Here are 11 films that contain silver with their work function, mean nearest-neighbour distance, density of states near the Fermi level and surface energy. The values come from PBEsol calculations run in Quantum ESPRESSO.

```
crystal         crystal structure    film  work function (eV)  mean nearest-neighbour distance (Å)  DOS within 0.2 eV of the Fermi level (states/eV per atom)  surface energy (J/m²)
InAgSe2(100)               P4/nmm   3.9 Å               4.372                               2.5413                                                        0.2                    0.2
InAg(11-20)               WC type  11.1 Å               4.058                               2.8123                                                        0.4                    0.6
LiAg2Sn(110)              Heusler   6.9 Å               4.282                               2.7466                                                        0.4                    0.8
AgAu3(111)             Cu3Au type   7.0 Å               5.154                               2.8699                                                        0.5                    1.1
CaZnAg(001)                  C2/m  10.6 Å               2.991                               2.7489                                                        0.6                    0.7
CaCoAgAs2(100)              I-4m2   6.2 Å               4.104                               2.4913                                                        0.6                    0.8
Al2CoAg(110)               P4/mmm   6.0 Å               4.797                               2.5151                                                        0.7                    1.7
Ag3O4(010)                 P2_1/c   4.6 Å               6.350                               1.9929                                                        0.9                    1.0
Co3Ag(100)                   Pmmn   6.2 Å               5.016                               2.4294                                                        1.0                    1.9
Zr2Ag(001)                 I4/mmm  18.2 Å               3.838                               2.9677                                                        1.1                    2.4
Ti2CuAg(110)                 P4mm   6.7 Å               4.356                               2.6064                                                        1.1                    1.9
```

Crystals with a higher density of states near the Fermi level mostly have a higher surface energy as well, though not in every case. CaZnAg(001) and LiAg2Sn(110) go against this. CaZnAg(001) has the higher density of states near the Fermi level of the two (0.6 states/eV per atom against 0.4 states/eV per atom), yet its surface energy is lower: 0.7 J/m² against 0.8 J/m².